Films with (110) faces compared by ionisation energy and minimum direct gap

We use Quantum ESPRESSO 7.5 to calculate, with PBE+D3, the ionisation energy and minimum direct gap of 12 films with (110) faces. The table collects the results. Before these calculations, we relax the crystal structures with PBE.

| crystal | crystal structure | film | ionisation energy (eV) | minimum direct gap (eV) |
|---|---|---|---|---|
| Sr3Ca6BiSb2P3(110) | – | 9 Å, Sb at the surface | 3.6 | 0.780 |
| SrCa2BiP(110) | – | 9 Å, Bi at the surface | 3.6 | 0.626 |
| InSb(110) | – | 9 Å, Sb at the surface | 4.6 | 0.718 |
| In2SbAs(110) | – | 9 Å, As at the surface | 4.7 | 0.576 |
| In2SbP(110) | – | 9 Å, P at the surface | 4.9 | 0.465 |
| SiC(110) | zinc blende | 15.5 Å, H-capped | 5.1 | 1.708 |
| BAs(110) | zinc blende | 15.3 Å | 5.1 | 1.448 |
| InP(110) | zinc blende | 8.4 Å | 5.2 | 1.204 |
| AlCuS2(110) | I-42d | 7.5 Å | 5.5 | 1.881 |
| NaCl(110) | rock salt | 6.0 Å | 6.1 | 4.011 |
| SiS2(110) | I-42d | 13.4 Å | 6.8 | 2.506 |
| Cd2As2O7(110) | C2/m | 16.7 Å | 7.2 | 1.990 |

On the whole, the crystals with the higher ionisation energy also have the larger minimum direct gap. Compare In2SbP(110) and Sr3Ca6BiSb2P3(110). The ionisation energy of In2SbP(110) is higher, 4.9 eV against 3.6 eV, but its minimum direct gap is smaller: 0.465 eV against 0.780 eV.

The trend fails for Cd2As2O7(110) and NaCl(110) too. Here Cd2As2O7(110) carries the higher ionisation energy (7.2 eV against 6.1 eV), while the minimum direct gap of Cd2As2O7(110), 1.990 eV, is smaller than the 4.011 eV of NaCl(110). On average, the ionisation energy is 4.3 eV for the 4 crystals that contain phosphorus and 5.6 eV for the others.